This table contains maximum atomic spin moment and maximum gap near the Fermi level of 6 point defects in crystals that contain oxygen, computed at the r2SCAN-L level with VASP. The crystal structures had been relaxed beforehand with HSE06.

\begin{tabular}{lrrrr}
\hline
crystal & crystal structure & defect & max. spin moment of an atom (μB) & max. gap near the Fermi level (eV) \\
\hline
MnNiHO3 & Cmc2\_1 & Au-doped, cell of 24 atoms & 3.6 & 1.09 \\
ZrO2 & P2\_1/c & Mg-doped, cell of 24 atoms & 0.6 & 3.27 \\
Nb2O5 & C2/c & H-doped, cell of 28 atoms & 0.6 & 2.22 \\
LiH3C3N3ClO3 & R3m & H vacancy, cell of 27 atoms & 0.4 & 2.94 \\
YVO4 & I4\_1/a & P-doped, cell of 24 atoms & 0.3 & 0.75 \\
SiO2 & C2/c & H-doped, cell of 24 atoms & 0.2 & 3.13 \\
\hline
\end{tabular}

The largest maximum gap near the Fermi level in the table is found for Mg-doped ZrO2 (3.27 eV), the smallest for P-doped YVO4 (0.75 eV). In these data, the maximum gap near the Fermi level gives no clear indication of the maximum atomic spin moment.